Here we compare 13 crystals that contain selenium in terms of their volume per atom and density. The values were computed with PET-OMat-S+D3(BJ), using UPET. The mean atomic mass is not a result of the calculations. It follows directly from the chemical formula.

```
crystal             volume per atom (Å³)  mean atomic mass (u)  density (g/cm³)
WSeS (P-6m2)                      18.750                  98.3            8.705
Zn4SeS3 (R3m)                     20.234                  54.6            4.480
Hf3SeS5 (R3)                      22.081                  86.1            6.474
Zr2HfSe2S4 (Cm)                   22.661                  71.9            5.269
AlInSe3 (R32)                     22.960                  75.7            5.478
HfSe2 (P4_2/nmc)                  23.357                 112.1            7.973
Ga8Se5S3 (Pm)                     23.488                  65.6            4.634
GaSe (C2/m)                       24.412                  74.3            5.057
Ga2InSe3 (Cm)                     26.052                  81.9            5.218
Al3GaTe2Se2 (P3m1)                27.338                  70.5            4.281
GaIn3Se4 (Pm)                     28.006                  91.3            5.411
Cd4Te3Se (R3m)                    33.136                 113.9            5.709
Hg8Te7Se (Pmm2)                   34.473                 161.1            7.758
```

In this set, no crystal exceeds WSeS in density (8.705 g/cm³), and none falls below Al3GaTe2Se2 (4.281 g/cm³). Crystals with a higher mean atomic mass mostly show a higher density too, even if a few do not follow this pattern. The tendency breaks down for Cd4Te3Se and WSeS: Cd4Te3Se has the higher mean atomic mass of the two (113.9 u against 98.3 u), yet its density (5.709 g/cm³) is lower than that of WSeS (8.705 g/cm³). One might expect the crystal with heavier atoms to be the denser one. For Cd4Te3Se and WSeS this is not so, because the volume per atom of Cd4Te3Se, 33.136 Å³, is enough above that of WSeS, 18.750 Å³, to make Cd4Te3Se the less dense. A useful split is between the 5 crystals that contain gallium and the others. The mean density is 4.920 g/cm³ for the former and 6.481 g/cm³ for the latter. Compare HfSe2 and Cd4Te3Se: the mean atomic mass is 112.1 u and 113.9 u, nearly identical, whereas the density is 7.973 g/cm³ and 5.709 g/cm³.